The table lists gap between filled and empty levels and substitution energy for 11 point defects in crystals that contain tantalum, calculated with r2SCAN in the unnamed code.

| crystal | crystal structure | defect | gap between filled and empty levels (eV) | substitution energy (eV) |
|---|---|---|---|---|
| TaRuSb | half-Heusler | Mn-doped, cell of 24 atoms | 0.000 | 1.466 |
| Ba2LaTaO6 | R-3 | Ti-doped, cell of 40 atoms | 0.000 | 2.743 |
| YScTa2O8 | P2 | Zr-doped, cell of 48 atoms | 0.000 | 1.908 |
| Ta2O5 | Cmmm | N-doped, cell of 28 atoms | 1.690 | 4.702 |
| ScTaO4 | P2/c | Re-doped, cell of 24 atoms | 0.568 | 5.927 |
| MgTa2O6 | P4_2/mnm | Ag-doped, cell of 36 atoms | 0.000 | 6.967 |
| Ba4Ta2O9 | P6_3/m | Ti-doped, cell of 30 atoms | 0.046 | 2.468 |
| TaCu3Te4 | P-43m | Se-doped, cell of 32 atoms | 1.268 | -0.518 |
| Ta3N5 | Cmcm | Sn-doped, cell of 48 atoms | 0.000 | 6.053 |
| LiTaO3 | R3c | Nb-doped, cell of 40 atoms | 0.601 | 3.451 |
| TaNbO5 | Pm | Cl-doped, cell of 28 atoms | 0.000 | 3.488 |

Across the table, substitution energy and gap between filled and empty levels vary without a clear relation. The highest substitution energy belongs to Ag-doped MgTa2O6, at 6.967 eV. The lowest substitution energy belongs to Se-doped TaCu3Te4, at -0.518 eV. The defects are neutral, and their energies refer to atoms exchanged with the pure elements.